**Crystals of three elements: effective electron mass, density and volume per atom**

Here we consider 13 crystals of three elements and report their effective electron mass, density and volume per atom, which were calculated at the r2SCAN level with VASP.

```
crystal          electron mass (mₑ)  density (g/cm³)  volume per atom (Å³)
TiRuO3 (Cc)                   1.414              6.4                10.287
TaNb5N6 (Cm)                  0.499              9.3                10.861
MgCo3O4 (Amm2)                0.285              4.5                12.285
ScSiO (R-3m)                  0.788              3.3                14.725
Y3GaN4 (Pm)                   0.345              5.1                15.944
Zn7SeS6 (Imm2)                0.184              4.3                19.974
Y2H2C (I-4m2)                 1.502              2.9                21.673
Ga6As5P (P3m1)                0.137              5.1                22.314
Ga3InS6 (P1)                  0.260              3.7                22.876
MgSiAs2 (I-42d)               0.345              3.6                23.369
AgSbS3 (C2/m)                 0.272              4.2                25.815
Cd6Te5S (P-4m2)               0.095              5.6                33.428
Cd5HgTe6 (P31m)               0.074              6.0                35.334
```

In most cases, a crystal with a larger effective electron mass than another has a smaller volume per atom. Among the departures from this tendency is Y2H2C. Its effective electron mass of 1.502 mₑ exceeds the 0.285 mₑ of MgCo3O4, whereas its volume per atom (21.673 Å³) is larger than the 12.285 Å³ found for MgCo3O4. The 3 crystals that contain oxygen have a mean effective electron mass of 0.829 mₑ, compared with 0.371 mₑ for the rest. Among these crystals, Y2H2C has the largest effective electron mass, at 1.502 mₑ, while Cd5HgTe6 has the smallest, at 0.074 mₑ.